# Calculated outward shift of the neighbours and density of states near the Fermi level of point defects in crystals that contain calcium

Calculations with r2SCAN in VASP 6.6.1 give the outward shift of the neighbours and density of states near the Fermi level of 16 point defects in crystals that contain calcium, collected in the table.

| crystal | crystal structure | defect | mean outward shift of neighbours (Å) | DOS within 0.4 eV of the Fermi level (states/eV per atom) |
|---|---|---|---|---|
| CaRh2B2 | Fddd | Ca-on-Rh antisite, cell of 30 atoms | 0.30 | 0.30 |
| CaPdPb | P-62m | Ca-on-Pd antisite (next to 6 Ca and 3 Pb), cell of 27 atoms | 0.18 | 0.43 |
| CaCd3O4 | P4/mmm | Ca vacancy, cell of 31 atoms | 0.14 | 0.58 |
| CaLaCd2 | Heusler | La-on-Cd antisite, cell of 32 atoms | 0.13 | 0.75 |
| CaPd2P2 | I4/mmm | P vacancy, cell of 24 atoms | 0.12 | 0.39 |
| CaPd3O4 | Pm-3n | Ca vacancy, cell of 31 atoms | 0.11 | 0.26 |
| CaSi2 | R-3m | Si vacancy (site 2 of 2), cell of 23 atoms | 0.07 | 0.23 |
| Ca2Cu6P5 | I4/mmm | P vacancy (site 1 of 3), cell of 25 atoms | 0.05 | 0.22 |
| CaAl2 | cubic Laves | Al vacancy, cell of 23 atoms | 0.04 | 0.45 |
| CaLi2ZrAs4 | P4mm | Zr vacancy, cell of 31 atoms | 0.03 | 0.41 |
| Ca2Pd3Ge | R-3m | Ge vacancy, cell of 23 atoms | 0.02 | 0.36 |
| CaAg | Cmcm | Ag vacancy, cell of 23 atoms | 0.00 | 0.55 |
| CaPd2As2 | I4/mmm | As-on-Ca antisite, cell of 25 atoms | -0.01 | 0.38 |
| CaGa2Sb2 | R-3m | Ca vacancy, cell of 34 atoms | -0.04 | 0.15 |
| SrCa3 | Cu3Au type | Sr vacancy, cell of 31 atoms | -0.04 | 1.16 |
| CaN2 | I4/mmm | N vacancy, cell of 23 atoms | -0.39 | 0.46 |

At the extremes of density of states near the Fermi level lie the Sr vacancy in SrCa3, with 1.16 states/eV per atom, and the Ca vacancy in CaGa2Sb2, with 0.15 states/eV per atom. Across these crystals, the outward shift of the neighbours does not follow the density of states near the Fermi level in any evident way.